Using SIESTA and the AM05 method, we computed the electron affinity, ionisation energy and band gap for 9 films that contain phosphorus, and the table gathers them in one place. Before these calculations, each structure was relaxed with another method, r2SCAN.

```
crystal           crystal structure    film  electron affinity (eV)  ionisation energy (eV)  band gap (eV)
BP(110)                 zinc blende  16.0 Å                    5.07                   5.377           0.30
Al4GaAsP4(11-20)                R3m   5.8 Å                    4.91                   5.268           0.36
Al2InPN2(11-20)                P3m1   6.9 Å                    4.22                   4.819           0.60
OsP2(010)                      Pnnm  17.7 Å                    4.72                   5.333           0.61
ZnSiAsP(010)                     Cc   7.7 Å                    4.39                   5.166           0.78
BaZn2P2(100)                 I4/mmm   4.0 Å                    2.08                   3.309           1.23
Ga2InP3(10-10)               P6_3mc   6.8 Å                    3.71                   4.962           1.25
Ca2PI(11-20)                   R-3m  12.9 Å                    1.83                   3.373           1.55
AlGa4P5(11-20)                  R3m   3.8 Å                    3.57                   5.562           1.99
```

- On the whole, the band gap and the electron affinity move in opposite directions: where the band gap is larger, the electron affinity is usually smaller.
- The tendency does not hold everywhere. Compared with Al2InPN2(11-20), OsP2(010) has a larger band gap (0.61 eV against 0.60 eV) but a larger electron affinity (4.72 eV against 4.22 eV).
- Compare BaZn2P2(100) and Ga2InP3(10-10). Their band gap hardly differs, at 1.23 eV and 1.25 eV, while their electron affinity is clearly apart, at 2.08 eV and 3.71 eV.
- Of all the crystals in the table, AlGa4P5(11-20) has the largest band gap, at 1.99 eV, and BP(110) has the smallest, at 0.30 eV.